**Distance to the site's neighbours, density of states near the Fermi level and change in volume per atom of point defects in crystals that contain copper**

Here are 17 point defects in crystals that contain copper. The columns show distance to the site's neighbours, density of states near the Fermi level and change in volume per atom. These are calculated values. The method is PBEsol, and the program is GPAW 26.7.0.

| crystal | crystal structure | defect | mean distance to neighbours (Å) | DOS within 0.4 eV of the Fermi level (states/eV per atom) | change in volume (%) |
|---|---|---|---|---|---|
| CuSe2 | Pnnm | 25% S | 2.3748 | 0.46 | -3.958 |
| Al4CuPt | I422 | Si-doped, cell of 24 atoms | 2.9628 | 0.35 | -0.529 |
| AlCuRu2 | Pmn2_1 | 25% Ge | 2.6497 | 0.97 | 0.153 |
| Al2Cu | P-3m1 | Sn-doped, +2% biaxial strain in the (0001) plane, cell of 27 atoms | 2.8675 | 0.29 | 0.372 |
| ZrCuSiAs | P4/nmm | 25% Ga | 2.7201 | 0.21 | 0.606 |
| La2CuSi3 | P-6m2 | Sr-doped, cell of 24 atoms | 3.2227 | 0.54 | 0.695 |
| Al4NiCuW2 | P4/mmm | 12.5% Nb | 2.7484 | 0.77 | 0.713 |
| Ga2Cu | P4/mmm | 25% Pt, −0.75% biaxial strain in the (001) plane | 2.6790 | 0.26 | 1.089 |
| K2TiCuS4 | P-6m2 | F-doped, cell of 32 atoms | 3.0743 | 0.40 | 1.092 |
| Al5CuW2 | P4/mmm | In-doped, cell of 32 atoms | 2.8019 | 0.17 | 1.282 |
| YCu | CsCl type | Cd-doped, cell of 32 atoms | 3.0713 | 0.72 | 1.476 |
| Al2NiCu | P4/mmm | 12.5% Pt | 2.5603 | 0.24 | 1.556 |
| Al6Cu2Ru | Cmmm | 4.17% Pb | 2.6340 | 0.43 | 1.768 |
| Cu | fcc | W-doped, cell of 27 atoms | 2.5647 | 0.48 | 2.054 |
| AlCoCu | P3m1 | 25% Pt | 2.6219 | 0.84 | 2.325 |
| Ti2Cu | I4/mmm | 20% Au | 2.8033 | 0.76 | 2.606 |
| AlNiCuMo | P4mm | 25% Ag | 2.7260 | 0.58 | 3.067 |

AlNiCuMo with 25% Ag has the largest change in volume per atom in the table, at 3.067 %. CuSe2 with 25% S has the smallest, at -3.958 %. Compare the density of states near the Fermi level with the change in volume per atom. No clear pattern appears.